Using UPET with PET-OMAD-S, the formation energy, minimum optical phonon frequency and mean nearest-neighbour distance were calculated for 13 crystals of space group P4/nmm, and the results are collected below.

| crystal | formation energy (eV/atom) | min. optical phonon at Γ (cm⁻¹) | mean nearest-neighbour distance (Å) |
|---|---|---|---|
| HfTiN2 | -1.9284 | 110 | 2.10 |
| LaCuAs2 | -0.8865 | -86 | 2.70 |
| ZrSiTe | -0.8807 | 83 | 2.77 |
| TaNbN | -0.8650 | 98 | 2.20 |
| HfRhSiP | -0.8409 | 36 | 2.54 |
| ScCuAs2 | -0.7593 | 87 | 2.60 |
| HfAuSiP | -0.5187 | -79 | 2.65 |
| NaCuTe | -0.4471 | -31 | 2.83 |
| NaAuTe | -0.3831 | -29 | 2.99 |
| VPdGe | -0.3757 | 81 | 2.54 |
| AlWN | -0.2780 | 86 | 2.32 |
| TaVSi | -0.2392 | 125 | 2.49 |
| LiAl2Hg2 | -0.0431 | 20 | 2.71 |

In terms of minimum optical phonon frequency, TaVSi (125 cm⁻¹) and LaCuAs2 (-86 cm⁻¹) mark the two ends of the range. As a rule, though not without exception, the crystals with a higher minimum optical phonon frequency show a smaller mean nearest-neighbour distance.

The tendency does not hold for ZrSiTe and HfAuSiP. Although ZrSiTe has a higher minimum optical phonon frequency (83 cm⁻¹, against -79 cm⁻¹ for HfAuSiP), its mean nearest-neighbour distance of 2.77 Å is larger than the 2.65 Å of HfAuSiP. Averaged over the 3 crystals that contain nitrogen, the minimum optical phonon frequency is 98 cm⁻¹. For the remaining crystals the mean is 21 cm⁻¹. Imaginary phonon frequencies appear in the table as negative values. When one occurs, the structure cannot be regarded as stable in this form.